For 9 crystals that contain magnesium, we report the elastic constant C12, Young's modulus and Debye temperature as obtained from calculations with SevenNet-l3i5, run in SevenNet 0.13.0. The mean atomic mass listed here follows from the formula and is therefore independent of the calculations.

| crystal | C12 (GPa) | mean atomic mass (u) | Young's modulus (GPa) | elastic Debye temperature (K) |
|---|---|---|---|---|
| Mg3SiO5 (P4/nmm) | 60 | 20.1 | 185 | 726.9 |
| Mg2TiGeO6 (R3) | 140 | 26.5 | 206 | 659.4 |
| MgZnGa4O8 (F-43m) | 136 | 35.5 | 185 | 542.4 |
| Mg14AgSb (P-6m2) | 34 | 35.6 | 26 | 223.2 |
| Mg2ZnCdO4 (P4/mmm) | 121 | 36.3 | 179 | 528.3 |
| MgTiInC (P-6m2) | 61 | 49.8 | 75 | 312.2 |
| Ba2MgTeO6 (Fm-3m) | 71 | 52.3 | 176 | 465.1 |
| MgZrInC (P-6m2) | 47 | 60.6 | 72 | 285.0 |
| MgHfInC (P-6m2) | 57 | 82.4 | 84 | 261.1 |

In general, the elastic constant C12 follows the Young's modulus: where the Young's modulus is higher, the elastic constant C12 is usually higher too. One departure from this trend is Mg3SiO5: its Young's modulus of 185 GPa is higher than that of Ba2MgTeO6 (176 GPa), yet its elastic constant C12, 60 GPa, is lower than the 71 GPa of Ba2MgTeO6. Splitting the table into the 5 crystals that contain oxygen and all others gives mean elastic constants C12 of 106 GPa and 50 GPa, respectively.